## Ionisation energy, net spin moment per atom and electron affinity of films that contain oxygen

This table gives calculated values of the ionisation energy, net spin moment per atom and electron affinity for 15 films that contain oxygen. The calculations used PBEsol as implemented in the unnamed plane-wave code.

| crystal | crystal structure | film | ionisation energy (eV) | net moment per atom (μB) | electron affinity (eV) |
|---|---|---|---|---|---|
| Li2VAlO4(100) | Pmmn | 10.1 Å | 2.5 | 0.250 | 2.4 |
| MgVO3(010) | Cmcm | 15.2 Å | 4.5 | 0.200 | 3.8 |
| Ba2FeBiO6(110) | Fm-3m | 11.7 Å | 4.6 | 0.299 | 4.4 |
| Ti3O5(001) | Cmcm | 5.0 Å | 4.7 | 0.000 | 4.0 |
| GdNbO4(101) | I4_1/a | 14.2 Å | 5.4 | 1.167 | 2.5 |
| La2MgMnO6(11-20) | R-3 | 8.2 Å | 5.4 | 0.300 | 4.2 |
| GdScO3(001) | Pnma | 10.9 Å | 5.6 | 1.400 | 2.7 |
| Gd2O3(0001) | P-3m1 | 17.5 Å | 5.8 | 2.800 | 2.8 |
| V2Mn2O7(110) | C2/m | 5.0 Å | 5.8 | 0.909 | 4.9 |
| TaCrO4(110) | I4_1md | 7.0 Å | 6.0 | 0.500 | 5.3 |
| CoAs2O6(10-11) | P-31m | 12.1 Å | 6.0 | 0.333 | 5.7 |
| Gd2SeO2(0001) | – | 12 Å, Se at the surface | 6.3 | 2.800 | 5.5 |
| GdGaO3(001) | C2/m | 11.6 Å | 6.5 | 1.400 | 4.8 |
| V2CuO6(100) | P-1 | 6.9 Å | 6.7 | 0.111 | 6.3 |
| CuWO4(001) | P2/c | 10.0 Å | 7.1 | 0.161 | 7.1 |

Knowing the net spin moment per atom of a crystal in this table says little about its ionisation energy. Taking the 5 crystals that contain gadolinium as a group, their mean net spin moment per atom is 1.913 μB. The remaining crystals average 0.306 μB.